Here we consider 12 films with (100) faces and report their electron affinity, ionisation energy and minimum direct gap, which were calculated at the vdW-DF-C09 level with SIESTA 5.4.2. Structural relaxation had been carried out beforehand with PBE, and these structures were used without change.

<table>
<tr><th>crystal</th><th>crystal structure</th><th>film</th><th>electron affinity (eV)</th><th>ionisation energy (eV)</th><th>minimum direct gap (eV)</th></tr>
<tr><td>Cs2S3(100)</td><td>Cmc2_1</td><td>15.7 Å</td><td>2.39</td><td>3.819</td><td>1.428</td></tr>
<tr><td>ZrHfO4(100)</td><td>I-4m2</td><td>4.0 Å</td><td>2.85</td><td>7.214</td><td>4.609</td></tr>
<tr><td>Sr2ZrTiO6(100)</td><td>I4/m</td><td>11.4 Å</td><td>3.01</td><td>5.947</td><td>2.953</td></tr>
<tr><td>Ge3Sn2(100)</td><td>C2/m</td><td>12.5 Å, H-capped</td><td>4.31</td><td>4.497</td><td>0.183</td></tr>
<tr><td>Si2GeC(100)</td><td>Pmn2_1</td><td>12.4 Å</td><td>4.71</td><td>4.936</td><td>0.378</td></tr>
<tr><td>CdSn2O3(100)</td><td>C2/m</td><td>13.7 Å</td><td>2.93</td><td>4.172</td><td>1.245</td></tr>
<tr><td>TiWO5(100)</td><td>Pmn2_1</td><td>7.6 Å</td><td>4.70</td><td>6.795</td><td>2.246</td></tr>
<tr><td>ScInO3(100)</td><td>C2/m</td><td>5.8 Å</td><td>4.21</td><td>5.992</td><td>1.833</td></tr>
<tr><td>AlGa2As3(100)</td><td>Imm2</td><td>10.2 Å</td><td>4.16</td><td>5.043</td><td>1.288</td></tr>
<tr><td>BaSrHf2O6(100)</td><td>I-42m</td><td>8.8 Å</td><td>2.10</td><td>5.613</td><td>3.598</td></tr>
<tr><td>Sc3Al2N5(100)</td><td>C2/m</td><td>13.9 Å</td><td>3.62</td><td>4.537</td><td>1.175</td></tr>
<tr><td>Al3AsP2(100)</td><td>I-4m2</td><td>5.9 Å</td><td>5.09</td><td>5.421</td><td>0.504</td></tr>
</table>

Of all entries, ZrHfO4(100) shows the largest minimum direct gap and Ge3Sn2(100) the smallest. On the whole, the minimum direct gap is larger where the ionisation energy is higher, although the trend is not strict. Not every pair follows this pattern. Although Si2GeC(100) has a higher ionisation energy than Cs2S3(100), 4.936 eV versus 3.819 eV, its minimum direct gap of 0.378 eV is smaller than that of Cs2S3(100), which is 1.428 eV. The mean minimum direct gap is 2.747 eV among the 6 crystals that contain oxygen and 0.826 eV among the remaining ones.